Calculations with PBEsol in GPAW gave the mean nearest-neighbour distance and band gap of the 7 crystals of space group Cmm2 listed here. The mean atomic mass was not a result of the calculations. It followed directly from the formula.

```
crystal      mean nearest-neighbour distance (Å)  band gap (eV)  mean atomic mass (u)
TiNbV2O8                                  1.9099           0.00                 30.89
TiNbV2Se8                                 2.4392           0.00                 72.87
MgCdB4H16                                 1.3021           4.44                  8.91
TaCu3Se2S2                                2.3468           1.64                 74.21
Si5GeSn2                                  2.4414           0.15                 56.31
TiNbV2S8                                  2.3042           0.00                 41.59
Na2Cd3Se2S2                               2.6151           1.03                 67.25
```

Comparing mean nearest-neighbour distance with band gap for these crystals gave no clear tendency in either direction. The 3 crystals that contain niobium had a mean band gap of 0.00 eV, the others one of 1.82 eV.